Calculated lattice parameter b and reflectance at 589 nm of crystals of space group P1

Listed here are lattice parameter b and reflectance at 589 nm for 11 crystals of space group P1. The values were obtained from calculations with PBEsol in VASP 6.6.1.

\begin{tabular}{lrr}
\hline
crystal & b (Å) & reflectance at 589 nm (\%) \\
\hline
AlGa3In2Sb3As3 & 7.3986 & 42.7 \\
Al2Ga3InSb3As3 & 7.3160 & 42.0 \\
Mg2AsP7 & 5.1619 & 37.6 \\
AlGa3Te2Se2S2 & 7.1409 & 30.0 \\
AlCuS2 & 6.4498 & 26.5 \\
Al3GaTe2Se2S2 & 7.1375 & 26.5 \\
Ga3InS6 & 6.5289 & 24.9 \\
CuAsN2 & 5.5582 & 24.6 \\
GaIn3S6 & 6.7666 & 24.0 \\
KNa3H4S4 & 7.6170 & 7.7 \\
K3NaH4S4 & 8.1782 & 6.8 \\
\hline
\end{tabular}

In these data, the lattice parameter b gives no clear indication of the reflectance at 589 nm. The highest reflectance at 589 nm in the table is found for AlGa3In2Sb3As3 (42.7 %), the lowest for K3NaH4S4 (6.8 %). Averaged over the 7 crystals that contain sulfur, the reflectance at 589 nm is 20.9 %. The remaining crystals average 36.7 %.